The following table contains calculated band gaps for 9 crystals of space group Pm. The calculations were done with G0W0@PBE in VASP. The structures used here are those obtained from an earlier relaxation with PBEsol. I derived the mean atomic mass from the chemical formula, not from the calculations.

| crystal | band gap (eV) | mean atomic mass (u) |
|---|---|---|
| HfSiGeSnO8 | 3.897 | 43.83 |
| CdGeH2O4 | 3.057 | 31.38 |
| Al3InO6 | 4.401 | 29.18 |
| ScAl3O6 | 5.710 | 22.19 |
| LaYH2O4 | 5.638 | 36.73 |
| Zr2HfTiO8 | 5.569 | 44.73 |
| AlGa2InAs2P2 | 1.168 | 61.63 |
| Al2In2AsP3 | 1.569 | 56.43 |
| Ga5InAs3P3 | 1.396 | 65.09 |

As a rule, though with some exceptions, I find a lower mean atomic mass for crystals whose band gap is larger. For Zr2HfTiO8 and CdGeH2O4, the trend is reversed: Zr2HfTiO8 has the larger band gap of the two (5.569 eV and 3.057 eV), but the mean atomic mass of Zr2HfTiO8 (44.73 u) is higher than that of CdGeH2O4 (31.38 u). A similar departure occurs for LaYH2O4 relative to Al3InO6: the band gap is larger for LaYH2O4 (5.638 eV versus 4.401 eV), but the mean atomic mass is higher for LaYH2O4 (36.73 u versus 29.18 u).